## Computed mean nearest-neighbour distance, Fermi velocity and formation energy of crystals of space group P-4m2

Each row of the table is one of 6 crystals of space group P-4m2, and the columns give the mean nearest-neighbour distance, Fermi velocity and formation energy. All values come from calculations with PBEsol, run in Quantum ESPRESSO.

```
crystal  mean nearest-neighbour distance (Å)  mean Fermi velocity (×10⁵ m/s)  formation energy (eV/atom)
TaSnC2                                 2.110                           5.193                       0.553
NbSiC2                                 1.960                           3.551                       0.242
Ni2BrN                                 1.991                           2.305                       0.132
Ni2NF                                  1.869                           1.681                      −0.455
CdCuO2                                 2.019                           4.851                      −0.755
MgCuO2                                 1.955                           1.611                      −1.520
```

As a general tendency, the mean nearest-neighbour distance is larger where the Fermi velocity is higher. NbSiC2 and Ni2BrN go against this tendency. The Fermi velocity of NbSiC2 (3.551 ×10⁵ m/s) is higher than that of Ni2BrN (2.305 ×10⁵ m/s), yet its mean nearest-neighbour distance (1.960 Å) is smaller than the mean nearest-neighbour distance of Ni2BrN (1.991 Å). The mean nearest-neighbour distance ranges from 1.869 Å for Ni2NF to 2.110 Å for TaSnC2.